Table of computed transverse speed of sound, elastic constant C13 and elastic constant C12 for crystals that contain nitrogen

Calculations with PET-OMAD-S in UPET 0.3.1 provided the transverse speed of sound, elastic constant C13 and elastic constant C12 of the 8 crystals that contain nitrogen collected in the following table.

```
crystal   structure  transverse speed of sound (km/s)  C13 (GPa)  C12 (GPa)
YScInN3       P-3m1                              4.15       90.2        102
Al6P5N         P31m                              4.13       49.9         71
ZrHf2C2N       P3m1                              3.83      142.0        120
HfNbCN       P4/mmm                              3.75      103.6        223
Hf3CN2       P6_322                              3.25       98.0        148
Nb3CN           R3m                              3.06      177.8        129
HfTiMoN3       P3m1                              2.77      234.4        186
Sr2BN2Cl       R-3m                              2.10       30.9         39
```

The table shows a tendency for the elastic constant C13 to increase along with the elastic constant C12, such that crystals with a higher elastic constant C12 mostly have a higher elastic constant C13. HfNbCN and Nb3CN do not follow the tendency. The elastic constant C12 is 223 GPa for HfNbCN and 129 GPa for Nb3CN, so higher for HfNbCN, while the elastic constant C13 of HfNbCN (103.6 GPa) is lower than that of Nb3CN (177.8 GPa).